For 17 crystals with the Heusler structure, lattice parameter a and density were calculated with r2SCAN using GPAW. The results are given below. The mean atomic mass follows directly from the composition and is not a calculation result.

| crystal | a (Å) | mean atomic mass (u) | density (g/cm³) |
|---|---|---|---|
| ScAuPb2 | 7.27 | 164 | 11.36 |
| Li2TlPb | 7.00 | 106 | 8.25 |
| CaInAu2 | 6.99 | 137 | 10.68 |
| Li2LaGa | 6.89 | 56 | 4.51 |
| ScAuHg2 | 6.83 | 161 | 13.39 |
| ScZn2Au | 6.37 | 93 | 9.57 |
| Ta2VOs | 6.32 | 151 | 15.89 |
| LiCdPd2 | 6.28 | 83 | 8.90 |
| MnGaPt2 | 6.20 | 129 | 14.36 |
| MgInNi2 | 6.12 | 64 | 7.45 |
| LiGa2Pt | 6.11 | 85 | 9.93 |
| LiAl2Pd | 6.07 | 42 | 4.96 |
| LiZn2Rh | 5.98 | 60 | 7.49 |
| LiRh2As | 5.91 | 72 | 9.25 |
| Co2CuSn | 5.88 | 75 | 9.81 |
| TiGaNi2 | 5.84 | 59 | 7.85 |
| Al2CoRu | 5.83 | 53 | 7.16 |

- Crystals with a higher density tend to have a higher mean atomic mass as well.
- The tendency does not hold for Co2CuSn compared with Li2TlPb. With density values of 9.81 g/cm³ and 8.25 g/cm³, their mean atomic masses are 75 u and 106 u, so the mean atomic mass of Co2CuSn is lower.
- Comparing Li2TlPb and Co2CuSn: Li2TlPb has the heavier atoms but also the larger volume per atom (21.397 Å³ against 12.695 Å³). Since density is mean atomic mass divided by volume per atom, the volume difference decides, and Li2TlPb is less dense.
- Of all entries, Ta2VOs shows the highest density (15.89 g/cm³) and Li2LaGa the lowest (4.51 g/cm³).
- Of the crystals listed, 7 contain lithium. Their mean density is 7.61 g/cm³, against 10.75 g/cm³ for the others.